# Calculated band gaps of crystals that contain gallium

Below are band gaps of 6 crystals that contain gallium, calculated with PBEsol using VASP. Geometries come from a prior relaxation with PBE. The mean atomic mass follows directly from each formula and is not a result of the calculations. As is usual for PBEsol, the calculated band gaps are likely smaller than measured ones.

| crystal | structure | band gap (eV) | mean atomic mass (u) |
|---|---|---|---|
| GaIn3N4 | Pm | 0.0 | 59 |
| Ga2In2Sb3P | R3m | 0.0 | 96 |
| AgGaS2 | I-42d | 0.7 | 60 |
| AlGaAg2S4 | I-4 | 1.2 | 55 |
| Ga2O3 | R-3c | 2.3 | 37 |
| ScAlGa4N6 | Cm | 2.5 | 36 |

Crystals with a larger band gap mostly have a lower mean atomic mass. The trend does not hold for AgGaS2 and GaIn3N4. Although the band gap of AgGaS2 is larger (0.7 eV versus 0.0 eV), its mean atomic mass is higher (60 u versus 59 u).